**A computational survey of band gaps in crystals that contain rubidium**

Using FLEUR MaX-R8.1 at the PBEsol level, I obtained the band gaps for 18 crystals that contain rubidium, as tabulated below. The geometries come from an earlier relaxation with PBE, not from the method used for the properties. The column of mean atomic masses reflects only the composition given by each formula, not the calculations.

```
crystal                     mean atomic mass (u)  band gap (eV)
RbTlSn2I6 (P4/mmm)                         128.9            0.4
Cs5RbI6 (P2/m)                             126.0            3.5
Rb2TeI6 (Fm-3m)                            117.8            1.2
RbHgBr3 (cubic perovskite)                 105.2            0.0
RbCd4As3 (R-3m)                             95.0            0.0
Rb2PtBr6 (Fm-3m)                            93.9            1.2
Rb2Cd8As3P3 (P2/m)                          86.7            0.0
Rb3As (P6_3/mmc)                            82.8            0.0
CsRbPtCl6 (F-43m)                           69.6            1.9
Rb2PtCl6 (Fm-3m)                            64.3            1.8
Rb2CdHgF6 (Fm-3m)                           59.8            1.6
RbNaHI (P4mm)                               59.1            3.2
Rb2SnCl6 (Fm-3m)                            55.8            2.4
Rb2Sn2O5 (P4/mmm)                           54.3            0.0
RbIn2MoF6 (Fm-3m)                           52.5            0.0
RbMnCuN2 (P-4m2)                            46.4            0.0
RbMgCl3 (P6_3/mmc)                          43.2            4.7
Rb2LiFeF6 (P-3m1)                           34.8            1.5
```

The 4 crystals that contain chlorine have a mean band gap of 2.7 eV, against 0.9 eV for the rest. I find no clear relation between the band gap and the mean atomic mass in this set.